# Data memo: volume per atom, basal-plane product of resistivity and mean free path and basal-plane Drude plasma energy of crystals of space group R32

Scope: 6 crystals of space group R32. Quantities: volume per atom, basal-plane product of resistivity and mean free path and basal-plane Drude plasma energy. Method: PBEsol, run in VASP 6.6.1. The column for mean atomic mass follows directly from each formula and involves no calculation of the crystal.

| crystal | mean atomic mass (u) | volume per atom (Å³) | basal-plane product of resistivity and mean free path (×10⁻¹⁶ Ω m²) | basal-plane Drude plasma energy (eV) |
|---|---|---|---|---|
| Al5W | 53 | 15.170 | 18.777 | 4.222 |
| Al5Mo | 38 | 15.176 | 21.040 | 3.921 |
| BeCd5 | 95 | 18.910 | 11.573 | 7.053 |
| TiAl5 | 30 | 15.987 | 10.300 | 4.556 |
| InPd5 | 108 | 15.273 | 8.978 | 5.178 |
| InAu5 | 183 | 17.559 | 10.524 | 7.387 |

The volume per atom is largest for BeCd5, at 18.910 Å³, and smallest for Al5W, at 15.170 Å³. As a rule, the volume per atom is larger for the crystals whose basal-plane Drude plasma energy is higher.

The tendency does not hold for Al5W and Al5Mo. Although Al5W has the higher basal-plane Drude plasma energy, 4.222 eV against 3.921 eV, its volume per atom of 15.170 Å³ is smaller than the 15.176 Å³ of Al5Mo. Averaged over the 3 crystals that contain aluminium, the volume per atom is 15.444 Å³. Over the remaining crystals it is 17.247 Å³.